Crystals of space group P3m1 that contain sulfur: lattice parameter a, band gap, density and formation energy

Below, 10 crystals of space group P3m1 that contain sulfur are listed together with their lattice parameter a, band gap, density and formation energy. All values were obtained from calculations with PBE in SIESTA 5.4.2.

```
crystal      a (Å)  band gap (eV)  density (g/cm³)  formation energy (eV/atom)
Cd3HgSeS3     4.27          0.237              5.4                     -0.5841
Zn4SO3        3.43          0.000              5.0                     -1.2422
HgPbSeS       4.30          0.708              6.7                     -0.4086
Mg2TeS        4.36          1.500              3.0                     -1.0983
GaAuS2        3.93          0.000              6.1                     -0.2455
ZnHgS2        4.05          0.507              5.7                     -0.4832
Mg2Hg2SeS3    4.22          0.255              4.9                     -0.8215
Mg2Mn4SeS5    4.06          0.576              3.0                     -0.8841
Mg2Cu2SeS3    3.94          0.000              3.3                     -0.6860
Zn3Cd3Se2S4   4.06          0.818              4.7                     -0.7228
```

As a rule, crystals whose lattice parameter a is larger also have a larger band gap. One departure is seen for Cd3HgSeS3, whose lattice parameter a of 4.27 Å is larger than the 4.06 Å of Mg2Mn4SeS5, while its band gap of 0.237 eV is smaller than the 0.576 eV of Mg2Mn4SeS5. The largest lattice parameter a in the table is found for Mg2TeS (4.36 Å), the smallest for Zn4SO3 (3.43 Å). A mean lattice parameter a of 3.85 Å is found for the 3 crystals that contain zinc. The others average 4.15 Å.